Computed density and formation energy of crystals of space group Pmma

This table covers 11 crystals of space group Pmma. Their density and formation energy were obtained from calculations with LDA in VASP.

```
crystal,density (g/cm³),formation energy (eV/atom)
ZrTaNb2W2,12.782,0.02
ZrHfNb2W2,12.443,-0.05
ZrHfTa2W2,15.044,-0.07
ZrHfV2W2,12.383,-0.10
ZnCu,8.989,-0.11
ZrHfPb2,12.637,-0.14
TaNbSi4,7.332,-0.42
TiTaSi4,6.698,-0.51
ZrTaSi4,6.967,-0.54
HfTi3Si4,6.207,-0.59
Zr3HfSi4,6.865,-0.62
```

A higher formation energy tends to go with a higher density, although not in every case. One departure from the trend concerns ZrHfV2W2 and ZrHfPb2. The formation energy is -0.10 eV/atom for ZrHfV2W2 and -0.14 eV/atom for ZrHfPb2, while the density is 12.383 g/cm³ and 12.637 g/cm³ respectively, so the density of ZrHfV2W2 is lower. Along the series ZrHfV2W2 -0.10 eV/atom, ZrHfNb2W2 -0.05 eV/atom, ZrHfTa2W2 -0.07 eV/atom, in which a single element descends one group, the formation energy changes direction along the way.